### The density of states near the Fermi level and substitution energy of antimony-doped crystals

Using VASP and the LDA method, we computed the density of states near the Fermi level and substitution energy for 15 antimony-doped crystals, and the table gathers them in one place.

| crystal | crystal structure | defect | DOS within 0.4 eV of the Fermi level (states/eV per atom) | substitution energy (eV) |
|---|---|---|---|---|
| TaNbVN3 | P3m1 | Sb-doped, cell of 24 atoms | 0.1 | 5.8 |
| Ge3Sn | R3m | Sb-doped, +0.5% biaxial strain in the (0001) plane, cell of 28 atoms | 0.1 | 0.5 |
| SiGe3Sn2 | P3m1 | Sb-doped, cell of 24 atoms | 0.2 | 0.5 |
| CdPbTe2 | R-3m | Sb-doped, cell of 28 atoms | 0.2 | 0.7 |
| Nb2CN | R-3m | Sb-doped, cell of 28 atoms | 0.3 | 5.8 |
| MgAl2InSi2 | Pmn2_1 | Sb-doped, cell of 24 atoms | 0.3 | 0.1 |
| Si | I4_1/amd | Sb-doped, cell of 48 atoms | 0.4 | 0.7 |
| MoP | WC type | Sb-doped, cell of 36 atoms | 0.4 | 2.9 |
| NbSiC2 | P6_3mc | Sb-doped, cell of 32 atoms | 0.4 | 2.9 |
| MoN | P6_3/mmc | Sb-doped, cell of 32 atoms | 0.4 | 4.7 |
| InIrBi | half-Heusler | Sb-doped, cell of 24 atoms | 0.5 | -0.5 |
| Mg4P2Se | P4/mmm | Sb-doped, cell of 28 atoms | 0.5 | 3.0 |
| ZrTiW2Si4 | Pmm2 | Sb-doped, cell of 32 atoms | 0.6 | 1.0 |
| AlRu | CsCl type | Sb-doped, cell of 32 atoms | 0.6 | 1.5 |
| Pd | fcc | Sb-doped, cell of 27 atoms | 1.4 | -2.1 |

If we separate the 3 crystals that contain nitrogen from the rest, the mean substitution energy comes to 5.4 eV for that group and 0.9 eV for the others. The substitution energy does not appear to follow the density of states near the Fermi level in any clear way for this set of crystals.

These defects carry no charge, and their energies are calculated for atoms exchanged with the pure elements.